For 8 crystals that contain mercury, the longitudinal speed of sound, formation energy and transverse speed of sound were calculated with PET-OMat-S, using UPET, and are collected in the table below.

| crystal | structure | longitudinal speed of sound (km/s) | formation energy (eV/atom) | transverse speed of sound (km/s) |
|---|---|---|---|---|
| CdHg5Se6 | Pm | 2.901 | −0.263 | 1.42 |
| GaCuHg2Se4 | I-4 | 3.368 | −0.332 | 1.70 |
| CuAgHgGeSe4 | Ama2 | 3.251 | −0.164 | 1.44 |
| Zn3HgSe2S2 | Cm | 4.011 | −0.578 | 2.09 |
| Zn4Hg2SeS5 | P3m1 | 4.019 | −0.548 | 2.03 |
| MgHgTeSe | Pmm2 | 3.173 | −0.599 | 1.57 |
| Zn4HgTe5 | I-4 | 3.352 | −0.409 | 1.80 |
| Zn3Cd4HgTe8 | C2 | 3.191 | −0.423 | 1.68 |

The transverse speed of sound ranges from 1.42 km/s for CdHg5Se6 to 2.09 km/s for Zn3HgSe2S2. On the whole, the transverse speed of sound and the longitudinal speed of sound rise together: where the transverse speed of sound is higher, the longitudinal speed of sound is mostly higher too. The trend does not hold for Zn3HgSe2S2 and Zn4Hg2SeS5. Although Zn3HgSe2S2 has the higher transverse speed of sound, 2.09 km/s compared with 2.03 km/s, its longitudinal speed of sound of 4.011 km/s is lower than that of Zn4Hg2SeS5, 4.019 km/s. A mean transverse speed of sound of 1.90 km/s is found for the 4 crystals that contain zinc, against 1.53 km/s for the remaining ones.

The calculations say nothing about whether all of these crystals can be made. Some of them have so far only been described on paper.